## Point defects in crystals that contain arsenic: change in volume per atom, distance to the site's neighbours and maximum gap near the Fermi level

For 16 point defects in crystals that contain arsenic, the table gives the change in volume per atom, distance to the site's neighbours and maximum gap near the Fermi level. The calculations used PBEsol as implemented in GPAW 26.7.0.

| crystal | crystal structure | defect | change in volume (%) | mean distance to neighbours (Å) | max. gap near the Fermi level (eV) |
|---|---|---|---|---|---|
| CdAs2 | I4_122 | Na-doped, cell of 24 atoms | 1.7 | 2.829 | 0.4 |
| Li7VAs4 | C2/c | Te-doped, cell of 24 atoms | 3.2 | 2.741 | 0.7 |
| Al5InAs6 | Cm | Sn-doped, cell of 24 atoms | 2.5 | 2.652 | 0.6 |
| AlInAs2 | P-4m2 | 12.5% Cd, +2.4% biaxial strain in the (001) plane | 0.0 | 2.614 | 0.6 |
| MgSiAs2 | I-42d | Sn-doped, cell of 32 atoms | 2.0 | 2.594 | 1.1 |
| AlGa2As3 | P3m1 | Hg-doped, cell of 36 atoms | 1.0 | 2.587 | 0.3 |
| Al2AsP | P3m1 | Hg-doped, cell of 36 atoms | 0.9 | 2.572 | 1.4 |
| AlGa3As3P | Cm | 8.33% Ge | 0.9 | 2.483 | 0.8 |
| Al3As2P | Imm2 | Ge-doped, cell of 30 atoms | 0.2 | 2.464 | 1.3 |
| Al2SbAs | R3m | 25% Si | −3.4 | 2.447 | 0.4 |
| Al5Ga2As7 | C2 | Zn-doped, cell of 28 atoms | −0.3 | 2.437 | 1.3 |
| Al3Ga2As5 | R3m | Zn-doped, cell of 30 atoms | −0.4 | 2.434 | 0.8 |
| Al2GaAs3 | P3m1 | Si-doped, cell of 24 atoms | −0.1 | 2.424 | 1.0 |
| Ga3AlAs4 | Pmm2 | Si-doped, cell of 32 atoms | 0.2 | 2.405 | 0.7 |
| AlInAsP | R3m | Zn-doped, −1.5% biaxial strain in the (0001) plane, cell of 28 atoms | −0.5 | 2.391 | 0.8 |
| CoAsS | P2_13 | 12.5% P | 0.2 | 2.262 | 0.7 |

Na-doped CdAs2 has the largest distance to the site's neighbours, at 2.829 Å, and CoAsS with 12.5% P the smallest, at 2.262 Å. Crystals with a larger distance to the site's neighbours mostly have a larger change in volume per atom as well. An exception is Al2SbAs with 25% Si. Its distance to the site's neighbours is larger than that of CoAsS with 12.5% P (2.447 Å against 2.262 Å), but its change in volume per atom is smaller: −3.4 % against 0.2 %. Al2SbAs with 25% Si and Zn-doped Al5Ga2As7 have nearly the same distance to the site's neighbours, 2.447 Å and 2.437 Å. Their changes in volume per atom differ clearly, −3.4 % against −0.3 %.